### The effective electron mass and band gap of crystals that contain sodium from calculations

We use GPAW with WC to calculate the effective electron mass and band gap of 8 crystals that contain sodium. The table shows the results. The crystal structures come from an earlier relaxation with PBEsol. We obtain the mean atomic mass from the formula, not from the calculations.

| crystal | structure | electron mass (mₑ) | mean atomic mass (u) | band gap (eV) |
|---|---|---|---|---|
| Na2Zn2SeC | P4mm | 0.118 | 45 | 0.5 |
| NaAsTeSe | R3m | 0.121 | 76 | 0.8 |
| K2NaGaAs2 | Ibam | 0.121 | 53 | 0.9 |
| NaBiTeSe | R3m | 0.155 | 110 | 1.1 |
| NaZnHBr2 | Pmmm | 0.693 | 50 | 1.5 |
| NaNbO3 | P4/mbm | 0.404 | 33 | 1.7 |
| NaYSO | Pmm2 | 0.497 | 40 | 1.9 |
| Na2SiO3 | Cmc2_1 | 0.467 | 20 | 4.0 |

The effective electron mass ranges from 0.118 mₑ for Na2Zn2SeC up to 0.693 mₑ for NaZnHBr2. As a rule, the table shows a larger effective electron mass for crystals whose band gap is larger. Na2SiO3 does not follow this trend. Its band gap is larger than that of NaZnHBr2 (4.0 eV against 1.5 eV), but its effective electron mass is smaller (0.467 mₑ against 0.693 mₑ). Averaged over the 3 crystals that contain selenium, the effective electron mass is 0.131 mₑ. For the remaining crystals, the mean is 0.436 mₑ.

Compared with measurements, band gaps from WC usually come out smaller.